## Crystals of space group P6_3/mmc compared by density and volume per atom

Calculated with PBE+D3(BJ) in VASP, the density and volume per atom of 12 crystals of space group P6_3/mmc are collected in the table below. Mean atomic masses were derived from the formulas, not obtained from the calculations.

| crystal | mean atomic mass (u) | density (g/cm³) | volume per atom (Å³) |
|---|---|---|---|
| Hg | 201 | 12.87 | 25.88 |
| Rh | 103 | 12.51 | 13.66 |
| PtS2 | 86 | 8.10 | 17.72 |
| Sb | 122 | 7.74 | 26.13 |
| TaS2 | 82 | 7.36 | 18.43 |
| MoSe2 | 85 | 7.12 | 19.74 |
| Zr | 91 | 6.76 | 22.42 |
| BaSn3 | 123 | 6.60 | 31.03 |
| SrO | 52 | 4.24 | 20.30 |
| GeCl2 | 48 | 2.78 | 28.60 |
| Na | 23 | 1.12 | 34.07 |
| Li | 7 | 0.63 | 18.32 |

Density ranges from 0.63 g/cm³ for Li up to 12.87 g/cm³ for Hg. Crystals with a higher mean atomic mass mostly have a higher density as well, though not in every case. Compare BaSn3 with PtS2. The mean atomic mass of BaSn3 is higher (123 u against 86 u), yet its density (6.60 g/cm³) is lower than that of PtS2 (8.10 g/cm³). The lower density of BaSn3 despite its heavier atoms comes from the space they occupy, 31.03 Å³ per atom against 17.72 Å³ for PtS2. The same break in the pattern appears for Zr and TaS2. Zr's mean atomic mass is higher, at 91 u against 82 u, whereas Zr's density is lower, at 6.76 g/cm³ against 7.36 g/cm³. Why is Zr less dense than TaS2 when its atoms are heavier? Each atom takes up more room, 22.42 Å³ against 18.43 Å³, and that accounts for it.